**Calculated density of states near the Fermi level and volume per atom of crystals that contain palladium**

This table gives calculated density of states near the Fermi level and volume per atom for 11 crystals that contain palladium. The method is PBEsol, and the program is SIESTA. The column of mean atomic masses is derived from the formulas rather than computed.

| crystal | structure | DOS within 0.2 eV of the Fermi level (states/eV per atom) | volume per atom (Å³) | mean atomic mass (u) |
|---|---|---|---|---|
| Ni3Pd3Si2Ge | P-6 | 0.25 | 12.65 | 69 |
| TlPd3 | I4/mmm | 0.39 | 16.23 | 131 |
| AlPd3 | Cu3Au type | 0.78 | 14.29 | 87 |
| PdPt3Si3Ge | Pm | 0.25 | 15.25 | 106 |
| Nb6PdPt | P4/mmm | 1.00 | 16.79 | 107 |
| Ni4AgPdSn2 | R3m | 0.65 | 14.21 | 86 |
| PdPt3 | Cmmm | 1.81 | 14.82 | 173 |
| Ag3Pd3Sn2 | P-6m2 | 0.43 | 16.96 | 110 |
| FeCo2Pd5 | Pm | 0.90 | 13.33 | 88 |
| AuPd3 | I4/mmm | 1.58 | 15.05 | 129 |
| Mn3NiPdPt | Pmm2 | 0.51 | 13.65 | 88 |

Of all entries, Ag3Pd3Sn2 shows the largest volume per atom and Ni3Pd3Si2Ge the smallest volume per atom. The volume per atom and the mean atomic mass tend to rise together: a larger volume per atom usually comes with a higher mean atomic mass. The tendency does not hold for Nb6PdPt and PdPt3. The volume per atom of Nb6PdPt is larger (16.79 Å³ against 14.82 Å³), but its mean atomic mass is lower (107 u against 173 u). Calculations of this kind do not show whether all of these crystals can be made. Some of them exist only on paper.